**Crystals that contain sulfur: calculated minimum direct gaps**

The table lists 14 crystals that contain sulfur with their minimum direct gaps, calculated with LDA in VASP. Each crystal structure had been relaxed with rev-vdW-DF2 beforehand. The mean atomic mass was obtained from the chemical formula rather than from the calculations.

```
crystal    structure  minimum direct gap (eV)  mean atomic mass (u)
AlGe2SbS5       P3m1                     0.70                  50.5
ScGe2SbS5       P3m1                     0.80                  52.5
InGe2SbS5       P3m1                     0.66                  60.2
GaGe2SbS5       P3m1                     0.51                  55.2
GePbS3        P2_1/c                     1.71                  75.2
Ge2SeS        Pmn2_1                     0.99                  64.1
Ge2SeS        Pmc2_1                     1.03                  64.1
GeSnS3        P2_1/c                     1.47                  57.5
W3MoS8         P-6m2                     1.47                  75.3
WS2              R3m                     1.87                  82.7
AsS             C2/c                     1.40                  53.5
Ge2BiSbS5       P3m1                     0.44                  70.7
Ge2SbS2I3       Cmcm                     0.63                  89.0
Ge4Te2SeS     P2_1/m                     0.50                  82.1
```

Knowing the mean atomic mass of a crystal in this table says little about its minimum direct gap. Whether every crystal listed here can actually be made is not settled by these calculations, and some are purely hypothetical.